We calculated the band gap, formation energy and mean nearest-neighbour distance of 7 crystals of space group R-3m with WC in GPAW, and the table summarizes the results.

| crystal | band gap (eV) | formation energy (eV/atom) | mean nearest-neighbour distance (Å) |
|---|---|---|---|
| NbMo | 0.0 | 0.260 | 2.7152 |
| AlCo | 0.0 | -0.250 | 2.4745 |
| CrFe3 | 0.0 | 0.058 | 2.4244 |
| YInN2 | 1.7 | -0.856 | 2.3719 |
| YGaN2 | 1.5 | -0.922 | 2.2519 |
| YAlN2 | 0.6 | -1.385 | 2.2018 |
| GaAlN2 | 2.2 | -0.730 | 2.0621 |

The mean nearest-neighbour distance and the band gap tend to move in opposite directions here: a larger mean nearest-neighbour distance usually comes with a smaller band gap. The trend does not hold for YInN2 and YAlN2. The mean nearest-neighbour distance is 2.3719 Å for YInN2 and 2.2018 Å for YAlN2, while the band gap is 1.7 eV and 0.6 eV respectively, so the band gap of YInN2 is larger.